This table records the calculated electron affinity, surface energy, minimum direct gap and ionisation energy for 10 films that contain nitrogen. All calculations were done with PBEsol in Quantum ESPRESSO.

```
crystal,crystal structure,film,electron affinity (eV),surface energy (J/m²),minimum direct gap (eV),ionisation energy (eV)
KCSN(010),Pbcm,6.6 Å,1.85,0.2,4.32,6.170
Li2CN2(100),I4/mmm,3.7 Å,1.36,0.4,3.63,4.971
Si2N2O(110),Cmc2_1,4.7 Å,3.45,1.9,3.57,6.832
CaGeN2(110),I-42d,7.7 Å,2.58,1.4,2.02,4.596
Sc2InN3(100),C2/m,6.8 Å,3.43,1.1,0.94,4.067
Ca3BN3(110),P4/mmm,7.5 Å,2.07,0.7,0.87,2.924
AlIn3N4(11-20),P3m1,6.9 Å,4.70,1.4,0.76,5.451
MgTiIn2N4(11-20),P-6m2,8.8 Å,4.05,1.4,0.44,4.452
YSc4N5(110),I4/mmm,4.6 Å,2.79,1.2,0.21,3.002
Sc2GaN3(001),I4/mmm,13.2 Å,3.32,1.1,0.20,3.514
```

Crystals with a larger minimum direct gap mostly had a higher ionisation energy as well. Against this tendency, CaGeN2(110) had a larger minimum direct gap than AlIn3N4(11-20) (2.02 eV against 0.76 eV) but an ionisation energy that was lower (4.596 eV against 5.451 eV).

For Li2CN2(100) and Si2N2O(110), the minimum direct gap was almost the same (3.63 eV and 3.57 eV), while the ionisation energy was clearly different (4.971 eV and 6.832 eV). In this set, the minimum direct gap was largest for KCSN(010), with 4.32 eV, and smallest for Sc2GaN3(001), with 0.20 eV. A mean minimum direct gap of 0.45 eV was found for the 3 crystals that contain scandium, and one of 2.23 eV for all others.